This table reports calculated density and volume per atom for 7 crystals that contain molybdenum. The calculations used PBE in SIESTA 5.4.2.

| crystal | structure | density (g/cm³) | volume per atom (Å³) |
|---|---|---|---|
| Hg7Mo | Fm-3m | 15.78 | 19.735 |
| W3Mo2 | C2/m | 15.36 | 16.071 |
| RuW3Mo2 | Amm2 | 14.79 | 15.805 |
| VMo4 | Fmmm | 9.38 | 15.398 |
| Ta2Nb2WMoP6 | Amm2 | 9.02 | 15.550 |
| Ti2MoN3 | P-3m1 | 6.60 | 9.807 |
| Sr2CaMoO6 | I4/m | 4.78 | 14.140 |

The data show a tendency for the density to be higher in crystals whose volume per atom is larger. Ta2Nb2WMoP6 and VMo4 run counter to this trend. The volume per atom is 15.550 Å³ for Ta2Nb2WMoP6 and 15.398 Å³ for VMo4, whereas the density is 9.02 g/cm³ and 9.38 g/cm³, so that the density of Ta2Nb2WMoP6 is lower despite its larger volume per atom. The relation used throughout is that density equals the mean atomic mass over the volume per atom, where u and Å³ are converted to g/cm³ by the factor 1.6605. The volume per atom ranges from 9.807 Å³ for Ti2MoN3 to 19.735 Å³ for Hg7Mo.